Calculated elastic constant C13 and bulk modulus of crystals of three elements

For 10 crystals of three elements, the table gives the elastic constant C13 and bulk modulus as we calculate them with BLYP, using SIESTA.

```
crystal	structure	C13 (GPa)	bulk modulus (GPa)
Cs2HI	P4/mbm	4.39	10
Cs2IF	P4/mbm	5.60	12
Li4CdP2	R-3m	8.24	30
Sc2PI3	P4/mmm	11.42	42
Sc2PBr3	P4/mmm	12.05	51
Al4AsP3	R3m	30.58	70
CaZrSb2	R-3m	35.90	50
CaZrP2	R-3m	44.61	75
MgZrN2	P3m1	56.11	147
ZrRuC	P-62m	156.42	219
```

- Crystals with a higher elastic constant C13 mostly have a higher bulk modulus as well.
- The tendency does not hold for CaZrSb2 and Sc2PBr3. Although CaZrSb2 has the higher elastic constant C13 of the two, 35.90 GPa against 12.05 GPa, its bulk modulus of 50 GPa is lower than the 51 GPa of Sc2PBr3.
- ZrRuC has the highest bulk modulus in the table, 219 GPa, and Cs2HI has the lowest bulk modulus, 10 GPa.
- For the remaining crystals the mean bulk modulus is 36 GPa, while for the 4 that contain zirconium it is 123 GPa.